Calculated with PBEsol in VASP, the maximum shift of a host atom, outward shift of the neighbours and defect formation energy of 11 nitrogen vacancies are collected in the table below.

```
crystal	crystal structure	defect	max. shift of a host atom (Å)	mean outward shift of neighbours (Å)	defect formation energy (eV)
TiMoN2	Pmm2	N vacancy (next to 4 Mo and 2 Ti), cell of 31 atoms	0.0	0.01	4.1
Ti2AlN	P6_3/mmc	N vacancy, cell of 31 atoms	0.1	0.05	5.1
Ti2NbN3	I4/mmm	N vacancy (next to 4 Nb and 2 Ti), cell of 29 atoms	0.1	-0.05	2.1
HfTiN	Cmmm	N vacancy (next to 2 Hf and 4 Ti), cell of 23 atoms	0.1	0.04	4.5
ZrHfTiN3	P3m1	N vacancy (next to 3 Ti and 3 Zr), cell of 23 atoms	0.1	0.07	3.2
W2Mo3N5	P-6m2	N vacancy (next to 6 Mo), cell of 39 atoms	0.1	-0.01	0.6
ScGaIn4N6	C2/m	N vacancy (next to 1 Ga, 3 In and 2 Sc), cell of 23 atoms	0.1	0.01	2.1
Y4AlInN6	P3m1	N vacancy (site 4 of 6), cell of 35 atoms	0.2	0.13	3.1
ScAl6GaN8	C2/m	N vacancy (next to 4 Al, 1 Ga and 1 Sc), cell of 47 atoms	0.2	-0.01	4.8
Sc4InN5	I4/m	N vacancy (next to 1 In and 5 Sc), cell of 29 atoms	0.3	0.06	3.0
Si2Ge3SnN8	Pm	N vacancy (site 1 of 8), cell of 27 atoms	0.5	-0.15	4.0
```

For this set of crystals, defect formation energy and outward shift of the neighbours vary without any clear connection. A mean outward shift of the neighbours of 0.07 Å is found for the 3 crystals that contain indium, against −0.01 Å for the others. Here the defects carry no charge, and atoms are exchanged with the pure elements in computing their energies.